For 11 films that contain aluminium, the table gives the ionisation energy, minimum direct gap, electron affinity and surface energy, as calculated with PBEsol in PySCF.

<table>
<tr><th>crystal</th><th>crystal structure</th><th>film</th><th>ionisation energy (eV)</th><th>minimum direct gap (eV)</th><th>electron affinity (eV)</th><th>surface energy (J/m²)</th></tr>
<tr><td>InAlSb2(11-20)</td><td>R3m</td><td>4.5 Å</td><td>4.933</td><td>1.34</td><td>3.722</td><td>0.427</td></tr>
<tr><td>AlB2Sb2As(11-20)</td><td>P3m1</td><td>7.6 Å</td><td>4.811</td><td>0.64</td><td>4.417</td><td>0.946</td></tr>
<tr><td>Al3Sb2P(110)</td><td>Cmc2_1</td><td>12.5 Å</td><td>5.141</td><td>1.25</td><td>3.960</td><td>0.673</td></tr>
<tr><td>AlN(110)</td><td>zinc blende</td><td>6.2 Å</td><td>5.775</td><td>2.74</td><td>3.270</td><td>2.412</td></tr>
<tr><td>Al3SbAs2(010)</td><td>Imm2</td><td>18.6 Å</td><td>4.705</td><td>1.05</td><td>4.282</td><td>0.803</td></tr>
<tr><td>Al2SbP(11-20)</td><td>P3m1</td><td>12.3 Å</td><td>4.866</td><td>0.88</td><td>4.110</td><td>0.504</td></tr>
<tr><td>AlP(10-10)</td><td>wurtzite</td><td>13.4 Å</td><td>5.751</td><td>1.86</td><td>4.078</td><td>0.890</td></tr>
<tr><td>Al2InSbAs2(010)</td><td>Imm2</td><td>8.5 Å</td><td>4.583</td><td>0.87</td><td>4.096</td><td>0.616</td></tr>
<tr><td>AlBAs2(11-20)</td><td>R3m</td><td>9.2 Å</td><td>4.768</td><td>0.79</td><td>4.441</td><td>0.622</td></tr>
<tr><td>AlSb(110)</td><td>zinc blende</td><td>15.2 Å</td><td>4.764</td><td>1.10</td><td>4.375</td><td>0.620</td></tr>
<tr><td>Al5SbAs4(100)</td><td>I-4m2</td><td>4.1 Å</td><td>4.968</td><td>1.41</td><td>3.650</td><td>0.623</td></tr>
</table>

In most cases, the crystal with the larger minimum direct gap also has the higher ionisation energy. Al3SbAs2(010) and AlB2Sb2As(11-20) go against this. Al3SbAs2(010) has the larger minimum direct gap (1.05 eV against 0.64 eV), yet its ionisation energy is lower: 4.705 eV against 4.811 eV.

Likewise, AlSb(110) has a larger minimum direct gap than Al2SbP(11-20) (1.10 eV compared with 0.88 eV), whereas its ionisation energy is lower (4.764 eV compared with 4.866 eV). The highest ionisation energy belongs to AlN(110), at 5.775 eV. The lowest belongs to Al2InSbAs2(010), at 4.583 eV.